## Work function and density of states near the Fermi level of films with (0001) faces

Listed here are 8 films with (0001) faces together with their work function and density of states near the Fermi level, which were obtained from PBEsol calculations in PySCF 2.15.1. Before these calculations, the structures had been relaxed with PBE.

```
crystal	crystal structure	film	work function (eV)	DOS within 0.2 eV of the Fermi level (states/eV per atom)
NiIr2(0001)	–	13 Å, Ir at the surface	5.842	1.4
NiPdIr(0001)	–	13 Å, Pd at the surface	5.151	1.4
Ru(0001)	hcp	12.9 Å	5.288	1.0
PtRu(0001)	–	9 Å, Pt at the surface	5.693	1.0
W3Mo(0001)	R-3m	5.5 Å	4.238	1.0
TaSi2(0001)	P6_222	8.8 Å	4.530	0.8
GaInP2(0001)	–	13 Å, In at the surface	4.891	0.5
LiAg2(0001)	P-3m1	20.5 Å	4.130	0.3
```

With 5.842 eV, NiIr2(0001) shows the largest work function in the table, while the smallest work function, 4.130 eV, belongs to LiAg2(0001). Crystals with a larger work function tend to have a higher density of states near the Fermi level as well.

One deviation concerns PtRu(0001) and NiPdIr(0001), where the work function is larger for PtRu(0001) (5.693 eV, compared with 5.151 eV for NiPdIr(0001)) but the density of states near the Fermi level of PtRu(0001) (1.0 states/eV per atom) is lower than that of NiPdIr(0001) (1.4 states/eV per atom). A further counterexample is given by GaInP2(0001) relative to W3Mo(0001). Here the larger work function belongs to GaInP2(0001) (4.891 eV vs. 4.238 eV), and yet GaInP2(0001) has a lower density of states near the Fermi level, 0.5 states/eV per atom as opposed to 1.0 states/eV per atom.